A table of volume per atom and transverse speed of sound for crystals of space group Pnnm

Listed below are 9 crystals of space group Pnnm with their volume per atom and transverse speed of sound, each worked out in UPET 0.3.1 with PET-OMAD-S.

```
crystal  volume per atom (Å³)  transverse speed of sound (km/s)
OsS2                     15.2                             3.554
FeSe2                    15.9                             3.486
CaF2                     15.7                             2.957
W2C                      12.3                             2.868
MgCl2                    21.4                             2.867
RuSb2                    21.0                             2.815
SrCl2                    32.5                             1.869
CaBr2                    31.9                             1.703
InSe                     25.6                             1.670
```

The volume per atom ranges from 12.3 Å³ for W2C up to 32.5 Å³ for SrCl2. A larger volume per atom mostly goes with a lower transverse speed of sound in this table, although the trend is not strict. Not every crystal fits, though. FeSe2 has a larger volume per atom than W2C (15.9 Å³ against 12.3 Å³), yet a higher transverse speed of sound (3.486 km/s against 2.868 km/s). SrCl2 is a further exception. Its volume per atom is larger than that of InSe (32.5 Å³ against 25.6 Å³), yet its transverse speed of sound is higher than that of InSe (1.869 km/s against 1.670 km/s).